Volume per atom and formation energy of crystals of space group Cm

The table below gives volume per atom and formation energy for 15 crystals of space group Cm. All values were obtained from PET-OMAD-S calculations carried out in UPET 0.3.1.

| crystal | volume per atom (Å³) | formation energy (eV/atom) |
|---|---|---|
| TaNb2N3 | 10.660 | -1.36 |
| Ta5WN6 | 11.129 | -1.15 |
| TaVSi2Ge2 | 14.316 | -0.35 |
| Pd5Pt3Si4Ge4 | 15.309 | -0.60 |
| AlGa2InAs2N2 | 17.426 | -0.25 |
| Ba3Pd6SbAs2P3 | 21.193 | -0.77 |
| Al6Sb2As3P | 24.312 | -0.32 |
| GeSnSb4S8 | 24.336 | -0.24 |
| Zn2TeSe | 25.079 | -0.52 |
| In8AsP7 | 25.853 | -0.10 |
| In6AsP5 | 25.863 | -0.20 |
| AlGa3Sb3P | 26.266 | -0.17 |
| Sn5Sb | 27.072 | -0.02 |
| MgCd6Te6Se | 33.180 | -0.46 |
| Hg4Te2SeS | 33.180 | -0.05 |

The formation energy ranges from -1.36 eV/atom for TaNb2N3 to -0.02 eV/atom for Sn5Sb. A larger volume per atom is mostly accompanied by a higher formation energy in this set, though not in every case.

An example that departs from the trend is MgCd6Te6Se. Its volume per atom of 33.180 Å³ lies above the 25.853 Å³ of In8AsP7, yet its formation energy is lower: -0.46 eV/atom against -0.10 eV/atom. Averaged over the 3 crystals that contain tantalum, the formation energy is -0.95 eV/atom. For the remaining crystals, the average is -0.31 eV/atom.